Using PBE+U in Quantum ESPRESSO 7.5, we calculated the minimum direct gaps of 9 crystals that contain titanium, and the results are collected in the table below. Each structure had first been relaxed with PBE, a separate method from that used for the calculations themselves. The figure for mean atomic mass is no product of the calculations: the formula fixes it.

```
crystal	structure	mean atomic mass (u)	minimum direct gap (eV)
TiO2	I4_1/amd	27	2.916
TiO2	P3_121	27	3.731
Ca2ZrTiO6	Pmm2	32	3.539
ZrTiO4	P2_12_12	34	2.982
Sr2CaTi2O7	I4mm	35	2.555
BaCaTi2O6	P4mm	37	2.789
ZrTiGe2O6	Pmm2	38	2.336
SrTi2PbO6	P4/mmm	49	2.329
PbTiO3	cubic perovskite	61	2.137
```

A larger minimum direct gap tends to go with a lower mean atomic mass in this table. One pair that breaks the pattern is Ca2ZrTiO6 and TiO2 (I4_1/amd). Although Ca2ZrTiO6 has a larger minimum direct gap (3.539 eV, compared with 2.916 eV for TiO2 (I4_1/amd)), its mean atomic mass is higher (32 u, compared with 27 u).